The table below lists the minimum optical phonon frequency, volume per atom, Poisson's ratio and Debye temperature of 7 crystals of space group P3m1, all calculated with PET-OMAD-S in UPET 0.3.1.

```
crystal      min. optical phonon at Γ (cm⁻¹)  volume per atom (Å³)  Poisson's ratio  elastic Debye temperature (K)
HfMoPC                                144.40                 13.41           0.2619                         486.57
CdSiN2                                118.73                 12.03           0.3114                         493.40
Al6As5P                                44.07                 22.47           0.2741                         382.89
ZnCd2S3                                37.78                 22.83           0.3522                         249.14
Cd2TeS                                 28.04                 29.26           0.3841                         161.36
Ga3In2AuAs6                            22.23                 24.71           0.3580                         204.67
Hg3Te2S                                13.46                 31.44           0.3674                         135.63
```

- In general, a higher minimum optical phonon frequency goes along with a smaller volume per atom in this set.
- The tendency does not hold for every pair. HfMoPC has the higher minimum optical phonon frequency (144.40 cm⁻¹ against 118.73 cm⁻¹ for CdSiN2), yet its volume per atom of 13.41 Å³ is larger than that of CdSiN2, at 12.03 Å³.
- A mean minimum optical phonon frequency of 26.43 cm⁻¹ is found for the 3 crystals that contain sulfur, against 82.36 cm⁻¹ for all other entries.
- The minimum optical phonon frequency is highest for HfMoPC, at 144.40 cm⁻¹, and lowest for Hg3Te2S, at 13.46 cm⁻¹.